Results for crystals that contain phosphorus: mean nearest-neighbour distance and density

We calculate the mean nearest-neighbour distance and density of 8 crystals that contain phosphorus with CHGNet 0.3.0 in the chgnet package, and the table below gives the results. We take the mean atomic mass from the formula, not from the calculations.

\begin{tabular}{lrrrr}
\hline
crystal & structure & mean nearest-neighbour distance (Å) & density (g/cm³) & mean atomic mass (u) \\
\hline
ScBP2 & Amm2 & 2.0603 & 3.200 & 29 \\
AlGa3P4 & P-43m & 2.3809 & 3.597 & 45 \\
Al2GaInP4 & P-42m & 2.4020 & 3.439 & 45 \\
AlInP2 & Pmc2\_1 & 2.4213 & 3.669 & 51 \\
GaInP2 & P3m1 & 2.4273 & 4.428 & 62 \\
Ga2In2SbAs2P & C2 & 2.4960 & 5.162 & 84 \\
AlInAsP & Pmm2 & 2.5018 & 4.159 & 62 \\
ZrP2 & P6/mmm & 2.5537 & 5.309 & 51 \\
\hline
\end{tabular}

Sorting the rows by mean nearest-neighbour distance shows that the density mostly grows along with it, so a larger mean nearest-neighbour distance tends to mean a higher density. Al2GaInP4 and AlGa3P4 go against this tendency: Al2GaInP4 has the larger mean nearest-neighbour distance (2.4020 Å against 2.3809 Å), yet its density is lower, 3.439 g/cm³ against 3.597 g/cm³. The density is highest for ZrP2, at 5.309 g/cm³, and lowest for ScBP2, at 3.200 g/cm³.